### Crystals that contain caesium: longitudinal speed of sound, density, bulk modulus and volume per atom

The values of longitudinal speed of sound, density, bulk modulus and volume per atom in the table come from PBE calculations in Quantum ESPRESSO 7.5 on 6 crystals that contain caesium.

```json
[
  {"crystal": "CsKGaAgF6", "structure": "F-43m", "longitudinal speed of sound (km/s)": 3.5, "density (g/cm³)": 4.5, "bulk modulus (GPa)": 43, "volume per atom (Å³)": 17.227},
  {"crystal": "CsRbClF", "structure": "P4mm", "longitudinal speed of sound (km/s)": 2.6, "density (g/cm³)": 3.2, "bulk modulus (GPa)": 13, "volume per atom (Å³)": 35.647},
  {"crystal": "Cs2GeF6", "structure": "Fm-3m", "longitudinal speed of sound (km/s)": 2.4, "density (g/cm³)": 3.9, "bulk modulus (GPa)": 14, "volume per atom (Å³)": 21.625},
  {"crystal": "CsRbSnCl6", "structure": "F-43m", "longitudinal speed of sound (km/s)": 2.3, "density (g/cm³)": 3.1, "bulk modulus (GPa)": 9, "volume per atom (Å³)": 32.882},
  {"crystal": "Cs2Rb2PCl", "structure": "R-3m", "longitudinal speed of sound (km/s)": 2.2, "density (g/cm³)": 2.9, "bulk modulus (GPa)": 8, "volume per atom (Å³)": 48.399},
  {"crystal": "Cs2Rb2PI", "structure": "R-3m", "longitudinal speed of sound (km/s)": 2.0, "density (g/cm³)": 2.9, "bulk modulus (GPa)": 7, "volume per atom (Å³)": 56.134}
]
```

Crystals with a higher longitudinal speed of sound mostly have a higher bulk modulus as well. An exception is CsRbClF, whose longitudinal speed of sound of 2.6 km/s is higher than that of Cs2GeF6 (2.4 km/s), while its bulk modulus, 13 GPa, is lower than that of Cs2GeF6, 14 GPa. Averaged over the 3 crystals that contain fluorine, the longitudinal speed of sound comes to 2.8 km/s, against 2.2 km/s for the rest. The longitudinal speed of sound reaches its maximum for CsKGaAgF6 (3.5 km/s) and its minimum for Cs2Rb2PI (2.0 km/s).